## Calculated density of states near the Fermi level and volume per atom of crystals that contain palladium

For 13 crystals that contain palladium I computed the density of states near the Fermi level and volume per atom with PBE+D3(BJ) in VASP. The table gives the results.

```
crystal              DOS within 0.2 eV of the Fermi level (states/eV per atom)  volume per atom (Å³)
TaNbPdS6 (Cm)                                                            0.154                  18.6
Ta2PdSe4S2 (C2/m)                                                        0.195                  20.6
PdPtS4 (P2/m)                                                            0.217                  16.8
AlGa2Pd3I2 (I-4m2)                                                       0.297                  20.3
PdBi2 (C2/m)                                                             0.372                  24.8
Y2AlPd3I2 (I-4m2)                                                        0.404                  25.1
Pd3TeSe5 (P3m1)                                                          0.433                  20.0
ScPd5I2 (I4/mmm)                                                         0.438                  20.0
HfPd2Te4Se2 (P3m1)                                                       0.483                  23.9
TiPd2Te4Se2 (P3m1)                                                       0.523                  23.0
Zr2AlPd3Cl2 (I-4m2)                                                      0.531                  19.9
PdPtS2 (C2/m)                                                            0.546                  17.1
VPd2Te4Se2 (P3m1)                                                        0.591                  22.6
```

At the top of the range in volume per atom is Y2AlPd3I2 with 25.1 Å³, at the bottom PdPtS4 with 16.8 Å³. Knowing the volume per atom of a crystal here says little about its density of states near the Fermi level. Split by whether they contain sulfur, the crystals give mean volumes per atom of 18.3 Å³ (the 4 that do) and 22.2 Å³ (the rest). With a volume per atom of 16.8 Å³ for PdPtS4 and 17.1 Å³ for PdPtS2, the two are close, yet the density of states near the Fermi level differs clearly: 0.217 states/eV per atom against 0.546 states/eV per atom.

Calculations of this kind leave open whether all of these crystals can be made. Some have only been proposed on paper.